For 9 bismuth-doped crystals that contain sulfur, the table shows distance to the site's neighbours, change in volume per atom and maximum gap near the Fermi level. These are results of r2SCAN+D3(BJ) calculations run in VASP.

| crystal | crystal structure | defect | mean distance to neighbours (Å) | change in volume (%) | max. gap near the Fermi level (eV) |
|---|---|---|---|---|---|
| ZrHfSeS3 | P3m1 | Bi-doped, cell of 24 atoms | 3.011 | 3.1 | 0.222 |
| HfS2 | CdI2 type | Bi-doped, cell of 27 atoms | 3.019 | 2.8 | 0.236 |
| MoSeS | P-6m2 | Bi-doped, cell of 24 atoms | 2.636 | 5.3 | 0.296 |
| HfS3 | P2_1/m | Bi-doped, cell of 32 atoms | 2.918 | 2.8 | 0.324 |
| W2Te2SeS | P3m1 | Bi-doped, cell of 24 atoms | 2.855 | 1.6 | 0.410 |
| Hf2Se3S | P-3m1 | Bi-doped, cell of 36 atoms | 3.007 | 1.7 | 0.504 |
| W4Se5S3 | P3m1 | Bi-doped, cell of 36 atoms | 2.872 | 1.4 | 0.508 |
| WMo3Se2S6 | Pmm2 | Bi-doped, cell of 24 atoms | 2.861 | 2.7 | 0.562 |
| W4SeS7 | P3m1 | Bi-doped, cell of 36 atoms | 2.886 | 2.2 | 0.719 |

At the top of the range in change in volume per atom stands Bi-doped MoSeS, with 5.3 %. At the bottom stands Bi-doped W4Se5S3, with 1.4 %. On the whole, the change in volume per atom is smaller where the maximum gap near the Fermi level is larger. Bi-doped WMo3Se2S6 goes against this. Its maximum gap near the Fermi level is larger than that of Bi-doped W2Te2SeS (0.562 eV against 0.410 eV), yet its change in volume per atom is larger (2.7 % against 1.6 %). Mean change in volume per atom: 2.0 % for the 4 crystals that contain tungsten, 3.1 % for the rest.